Calculated density, band gap and lattice parameter a for crystals with the rock-salt structure

Below are density, band gap and lattice parameter a for 7 crystals with the rock-salt structure. All values come from WC calculations run in SIESTA.

```
crystal  density (g/cm³)  band gap (eV)  a (Å)
GaTe               6.508           0.00  5.862
SrTe               4.948           1.92  6.611
LiCl               2.147           6.50  5.080
KCl                2.040           5.29  6.238
NaCl               2.178           5.09  5.628
ScSe               5.134           0.00  5.432
ScP                3.468           0.00  5.259
```

The values LiCl 6.50 eV, NaCl 5.09 eV, KCl 5.29 eV show that the band gap is not monotonic down the group. Density and band gap mostly change in opposite directions, with higher densities going along with smaller band gaps. Compare SrTe and ScP. With 4.948 g/cm³, the density of SrTe is higher than the 3.468 g/cm³ of ScP, yet its band gap, 1.92 eV, is larger than 0.00 eV. The band gaps from WC are typically underestimated compared with measurements.